# Table of band gaps for crystals that contain strontium

Listed below are 17 crystals that contain strontium together with their band gaps, as obtained from calculations with HSE06@PBE in GPAW. Prior to these calculations, the structures had been relaxed with PBE. The mean atomic mass in the table is not a calculated result but follows directly from the chemical formula.

| crystal | structure | band gap (eV) | mean atomic mass (u) |
|---|---|---|---|
| Sr2BrN | R-3m | 2.8 | 67.29 |
| Sr2IBrCl2 | R3m | 5.2 | 75.49 |
| SrYGaO4 | I4mm | 5.5 | 44.32 |
| Sr2NF | R-3m | 2.5 | 52.06 |
| SrLiSbS3 | P2_1/c | 2.3 | 52.08 |
| SrCaBr2Cl2 | R3m | 5.7 | 59.73 |
| BaSrI2F2 | Imma | 5.2 | 86.12 |
| SrHf2SnO6 | Amm2 | 4.5 | 65.93 |
| Sr2ZrHfO6 | P4/mmm | 5.3 | 54.09 |
| Sr4H4Br3Cl | I4mm | 5.1 | 52.47 |
| SrZrO3 | I4/mcm | 5.5 | 45.37 |
| BaSrIn2O5 | Cm | 2.1 | 59.40 |
| Ba3SrNb2O9 | P-3m1 | 4.8 | 55.29 |
| SrHf2PbO6 | P4mm | 4.5 | 74.78 |
| SrZrN2 | R-3m | 1.3 | 51.71 |
| SrCdF4 | P4/mmm | 6.0 | 46.00 |
| SrAg4PbO4 | C2 | 2.9 | 79.03 |

Knowledge of the band gap of a crystal in this table gives little indication of its mean atomic mass. Averaged over the 3 crystals that contain nitrogen, the band gap is 2.2 eV. The average for the other crystals is 4.6 eV.